Below are the elastic constant C11 and bulk modulus of 7 crystals of space group P-3m1. None of these values is measured: each was calculated with MACE-MPA-0+D3(BJ), using MACE 0.3.16.

| crystal | C11 (GPa) | bulk modulus (GPa) |
|---|---|---|
| BaSr2Ti3O9 | 335.0 | 180.42 |
| BaSr2ZrTi2O9 | 304.4 | 169.46 |
| LaSc2N3 | 299.2 | 170.98 |
| Li2MgO2 | 236.7 | 115.87 |
| Lu2GaInO6 | 228.0 | 151.21 |
| Mg3H4O5 | 208.0 | 74.64 |
| Zn3H4O5 | 142.2 | 66.91 |

Crystals with a higher bulk modulus tend to have a higher elastic constant C11 as well, although the trend is not perfect. Compare LaSc2N3 with BaSr2ZrTi2O9: LaSc2N3 has the higher bulk modulus (170.98 GPa against 169.46 GPa) but the lower elastic constant C11 (299.2 GPa against 304.4 GPa).